Listed here are 10 films that contain oxygen together with their band gap, surface energy and ionisation energy. The values come from PBE calculations run in SIESTA 5.4.2.

```
crystal          crystal structure    film  band gap (eV)  surface energy (J/m²)  ionisation energy (eV)
HfSnO4(100)                   Cmmm   6.8 Å            1.6                  0.741                   7.568
TiGeO4(100)                   Cmmm  16.2 Å            1.1                  0.536                   7.419
Al2O3(10-11)                  R-3c   4.0 Å            3.4                  2.239                   7.066
YAlO3(11-20)                  R-3c   8.0 Å            3.9                  1.358                   6.296
LiTaO3(11-20)                  R3c   5.2 Å            3.8                  1.057                   6.141
LiMnAsO4(100)                  I-4  12.4 Å            1.6                  0.619                   5.888
MgZn3Cd2O6(100)                 C2  15.2 Å            1.0                  0.958                   5.622
LaAlO3(11-20)                 R-3c   5.4 Å            3.7                  1.264                   5.606
MgZnO2(11-20)                  R3m   9.8 Å            2.0                  1.264                   5.418
ZrHfO4(001)                   P2_1  15.8 Å            3.3                  2.091                   4.343
```

In most cases, a crystal whose surface energy is higher also has a larger band gap. The trend does not hold for ZrHfO4(001) and LiTaO3(11-20). Although ZrHfO4(001) has a higher surface energy (2.091 J/m² versus 1.057 J/m²), its band gap is smaller, at 3.3 eV compared with 3.8 eV. On average, the band gap is 3.7 eV for the 3 crystals that contain aluminium, and 2.1 eV for the rest. Among these crystals, YAlO3(11-20) has the largest band gap (3.9 eV) and MgZn3Cd2O6(100) the smallest (1.0 eV).